### Crystals of space group P3m1: Fermi velocity, density of states near the Fermi level and mean nearest-neighbour distance

For 8 crystals of space group P3m1, the table gives the Fermi velocity, density of states near the Fermi level and mean nearest-neighbour distance as calculated with rev-vdW-DF2. The calculations were run in VASP. The mean atomic mass is given by the formula alone, so it is not a calculated result.

```
crystal  mean Fermi velocity (×10⁵ m/s)  DOS within 0.2 eV of the Fermi level (states/eV per atom)  mean nearest-neighbour distance (Å)  mean atomic mass (u)
GePbTeC                           12.14                                                       0.24                                2.300                 104.9
GePbCS                             5.32                                                       0.50                                2.164                  81.0
GePbC2                             5.29                                                       0.27                                2.056                  76.0
AlTlPN                             5.10                                                       0.47                                2.202                  69.1
TiCuAg2                            4.37                                                       0.58                                2.732                  81.8
CoNiAsI                            3.14                                                       0.87                                2.333                  79.9
Cr2PI                              1.38                                                       0.75                                2.383                  65.5
Fe2PBr                             0.79                                                       0.97                                2.290                  55.6
```

The lowest density of states near the Fermi level belongs to GePbTeC, at 0.24 states/eV per atom. The highest belongs to Fe2PBr, at 0.97 states/eV per atom. Looking down the columns, the crystals with the higher Fermi velocity usually have the lower density of states near the Fermi level.

This does not hold for GePbCS and GePbC2. Although GePbCS has a higher Fermi velocity, 5.32 ×10⁵ m/s against 5.29 ×10⁵ m/s, its density of states near the Fermi level of 0.50 states/eV per atom is higher than the 0.27 states/eV per atom of GePbC2. If you separate the 3 crystals that contain germanium from the others, the mean density of states near the Fermi level comes to 0.34 states/eV per atom for them and 0.73 states/eV per atom for the rest.